# Density of states near the Fermi level and work function for films that contain hafnium

The table lists the density of states near the Fermi level and work function of 11 films that contain hafnium, calculated with LDA in SIESTA 5.4.2. The crystal structures were relaxed beforehand with r2SCAN.

| crystal | crystal structure | film | DOS within 0.2 eV of the Fermi level (states/eV per atom) | work function (eV) |
|---|---|---|---|---|
| Hf2Si(100) | I4/mcm | 6.5 Å | 0.81 | 2.7 |
| HfSi(100) | Pnma | 6.8 Å | 0.46 | 2.8 |
| ZrHf3N4(010) | C2/m | 8.0 Å | 0.52 | 3.2 |
| Hf2NbC3(001) | I4/mmm | 20.4 Å | 0.23 | 3.7 |
| Hf2Ge(101) | I4/mcm | 4.1 Å | 1.08 | 3.8 |
| HfTiN2(10-10) | P-3m1 | 8.9 Å | 0.39 | 3.8 |
| Hf2TiC3(10-10) | P-3m1 | 5.5 Å | 0.52 | 3.8 |
| HfNbO4(100) | P-42_1m | 4.8 Å | 0.42 | 3.9 |
| Hf4BiAsP2(11-20) | P-6m2 | 9.3 Å | 0.42 | 4.1 |
| Hf2Al3(100) | Fdd2 | 4.7 Å | 0.82 | 4.3 |
| HfB2(11-20) | P6/mmm | 6.3 Å | 0.38 | 4.3 |

The density of states near the Fermi level and the work function show no clear relation in this table. With a density of states near the Fermi level of 0.81 states/eV per atom for Hf2Si(100) and 0.82 states/eV per atom for Hf2Al3(100), the two are close in density of states near the Fermi level, yet their work functions differ clearly: 2.7 eV against 4.3 eV.